### Screening of films with (11-20) faces: minimum direct gap, electron affinity and ionisation energy

This table reports calculated minimum direct gap, electron affinity and ionisation energy for 8 films with (11-20) faces. All values come from HSE03 calculations performed in the unnamed plane-wave code. Structural relaxation was carried out beforehand with a different method, PBEsol.

```
crystal            crystal structure    film  minimum direct gap (eV)  electron affinity (eV)  ionisation energy (eV)
AlIn4As2P3(11-20)                R3m   6.2 Å                      1.1                     4.5                   5.499
ZnCdO2(11-20)                   P3m1  10.1 Å                      1.8                     4.6                   6.452
Li2NbBiO6(11-20)                 R-3  10.4 Å                      2.1                     6.0                   8.061
AlGa4P5(11-20)                   R3m   3.9 Å                      2.7                     3.6                   6.047
ScAlGaN3(11-20)                 P3m1   9.7 Å                      2.8                     2.3                   5.040
ScInO3(11-20)                    R3c  10.8 Å                      3.3                     4.1                   7.371
AlBiO3(11-20)                    R-3  10.1 Å                      3.7                     3.0                   6.583
ScZnGaO4(11-20)                  R3m   4.9 Å                      3.8                     2.8                   6.578
```

In the majority of cases, the crystals of larger minimum direct gap are those of smaller electron affinity. An exception is Li2NbBiO6(11-20). Its minimum direct gap (2.1 eV) is larger than that of AlIn4As2P3(11-20) (1.1 eV), yet its electron affinity, 6.0 eV, is larger than the 4.5 eV of AlIn4As2P3(11-20). The tendency is also not borne out by AlBiO3(11-20) and ScAlGaN3(11-20). In this case the crystal with the larger minimum direct gap, AlBiO3(11-20) at 3.7 eV versus 2.8 eV, has the larger electron affinity, 3.0 eV against 2.3 eV. The 3 crystals that contain scandium have a mean minimum direct gap of 3.3 eV, compared with 2.3 eV for the remaining ones. Among the crystals in the table, ScZnGaO4(11-20) has the largest minimum direct gap, at 3.8 eV, and AlIn4As2P3(11-20) has the smallest minimum direct gap, at 1.1 eV.